# Maximum shift of a host atom and gap between filled and empty levels in a set of point defects in crystals that contain sulfur

The table below lists the maximum shift of a host atom and gap between filled and empty levels of 10 point defects in crystals that contain sulfur, all calculated with PBE+D3(BJ) in VASP.

| crystal | crystal structure | defect | max. shift of a host atom (Å) | gap between filled and empty levels (eV) |
|---|---|---|---|---|
| WSeS | P3m1 | Se-on-S antisite (site 3 of 4), cell of 36 atoms | 0.048 | 0.664 |
| Sn2Se3S | P3m1 | Sn vacancy (next to 6 Se), cell of 23 atoms | 1.014 | 0.340 |
| Ga4Se3S | P3m1 | S interstitial, −2.4% biaxial strain in the (0001) plane, cell of 33 atoms | 1.658 | 1.002 |
| ZrHf3SeS7 | Cm | Hf vacancy (site 3 of 3), cell of 23 atoms | 0.901 | 0.644 |
| TiS3 | P2_1/m | S vacancy (site 3 of 3), −1% biaxial strain in the (001) plane, cell of 31 atoms | 0.973 | 0.059 |
| WMoTe2S2 | P-6m2 | W vacancy, −0.75% biaxial strain in the (0001) plane, cell of 23 atoms | 0.096 | 0.000 |
| ZrHfTi2S8 | P2/m | Hf-on-Ti antisite (site 1 of 2), cell of 24 atoms | 0.078 | 0.116 |
| WMoSe2S2 | P-6m2 | Mo vacancy, −1.5% biaxial strain in the (0001) plane, cell of 23 atoms | 0.104 | 0.000 |
| W4SeS7 | Pm | Se-on-S antisite (site 5 of 7), cell of 24 atoms | 0.022 | 0.839 |
| Mo2TeS3 | P3m1 | S vacancy (site 1 of 3), cell of 23 atoms | 0.038 | 0.047 |

Comparing the maximum shift of a host atom with the gap between filled and empty levels does not show a clear pattern for these crystals. For the 4 crystals in the table that contain tungsten, the mean maximum shift of a host atom comes to 0.068 Å. For all the others it is 0.777 Å. The S interstitial in Ga4Se3S comes out with the largest maximum shift of a host atom in the table, 1.658 Å, while the Se-on-S antisite in W4SeS7 has the smallest, 0.022 Å.